# A table of crystals of space group R3 with their lattice parameter a, band gap, formation energy and density

The table below lists the lattice parameter a, band gap, formation energy and density of 6 crystals of space group R3, all calculated with mBEEF in VASP.

```json
[
  {"crystal": "LiAuIr2O6", "a (Å)": 5.198, "band gap (eV)": 0.00, "formation energy (eV/atom)": -0.6352, "density (g/cm³)": 10.631},
  {"crystal": "LiAgIr2O6", "a (Å)": 5.255, "band gap (eV)": 0.00, "formation energy (eV/atom)": -0.7771, "density (g/cm³)": 9.351},
  {"crystal": "LiCuIr2O6", "a (Å)": 5.082, "band gap (eV)": 0.00, "formation energy (eV/atom)": -0.9316, "density (g/cm³)": 9.149},
  {"crystal": "Lu2MgHfO6", "a (Å)": 5.461, "band gap (eV)": 5.53, "formation energy (eV/atom)": -3.6289, "density (g/cm³)": 8.691},
  {"crystal": "La2MgHfO6", "a (Å)": 5.705, "band gap (eV)": 4.87, "formation energy (eV/atom)": -3.6673, "density (g/cm³)": 7.351},
  {"crystal": "MgSc2HfO6", "a (Å)": 5.316, "band gap (eV)": 5.15, "formation energy (eV/atom)": -3.6420, "density (g/cm³)": 5.546}
]
```

The largest lattice parameter a in the table belongs to La2MgHfO6 (5.705 Å). The smallest belongs to LiCuIr2O6 (5.082 Å). As a rule, a larger lattice parameter a tends to come with a lower formation energy in this table, though not in every case. Compare LiAuIr2O6 and LiCuIr2O6. LiAuIr2O6 has the larger lattice parameter a, 5.198 Å against 5.082 Å. But its formation energy, −0.6352 eV/atom, is higher than the −0.9316 eV/atom of LiCuIr2O6.